Using the unnamed code with r2SCAN, electronic permittivity and static permittivity were calculated for 8 crystals that contain tellurium. The table gives the results.

<table>
<tr><th>crystal</th><th>structure</th><th>electronic relative permittivity</th><th>static relative permittivity</th></tr>
<tr><td>MgTe</td><td>zinc blende</td><td>4.96</td><td>7</td></tr>
<tr><td>BeTe</td><td>zinc blende</td><td>6.88</td><td>8</td></tr>
<tr><td>ZnBe3Te4</td><td>P-43m</td><td>7.12</td><td>9</td></tr>
<tr><td>ZnBeTeSe</td><td>Pmm2</td><td>6.72</td><td>9</td></tr>
<tr><td>ZnBeTe2</td><td>P-4m2</td><td>7.35</td><td>9</td></tr>
<tr><td>Zn3BeTe4</td><td>P-43m</td><td>7.58</td><td>10</td></tr>
<tr><td>ZnTe</td><td>wurtzite</td><td>7.65</td><td>10</td></tr>
<tr><td>ZnTe</td><td>zinc blende</td><td>7.85</td><td>11</td></tr>
</table>

At 11, the static permittivity of ZnTe (zinc blende) is the highest in the set, while MgTe sits at the bottom with 7. Crystals with a higher electronic permittivity mostly have a higher static permittivity as well, though not in every case. Not every pair fits. BeTe has 6.88 for the electronic permittivity and ZnBeTeSe has 6.72, but the static permittivity of BeTe (8) is lower than that of ZnBeTeSe (9).